This data set lists the Debye temperature, lattice parameter c and Poisson's ratio of 7 crystals of space group Pc that contain selenium, all calculated with PET-MAD-S 1.6 in UPET 0.3.1.

| crystal | elastic Debye temperature (K) | c (Å) | Poisson's ratio |
|---|---|---|---|
| Ru2SnSeS2 | 424 | 6.20 | 0.224 |
| HfTiSe4 | 273 | 6.49 | 0.316 |
| HfWSe4 | 246 | 6.64 | 0.331 |
| ZrWSe4 | 248 | 6.65 | 0.342 |
| Cu3AsSe4 | 188 | 7.30 | 0.355 |
| ZnCd2HgTe2Se2 | 175 | 7.63 | 0.335 |
| CdCu2SnSe2S2 | 239 | 8.07 | 0.344 |

The largest lattice parameter c in the table belongs to CdCu2SnSe2S2, at 8.07 Å. The smallest belongs to Ru2SnSeS2, at 6.20 Å. As a general tendency, the Debye temperature is lower where the lattice parameter c is larger. Compare ZrWSe4 with HfWSe4. Although ZrWSe4 has the larger lattice parameter c (6.65 Å, against 6.64 Å for HfWSe4), its Debye temperature of 248 K is higher than the 246 K of HfWSe4.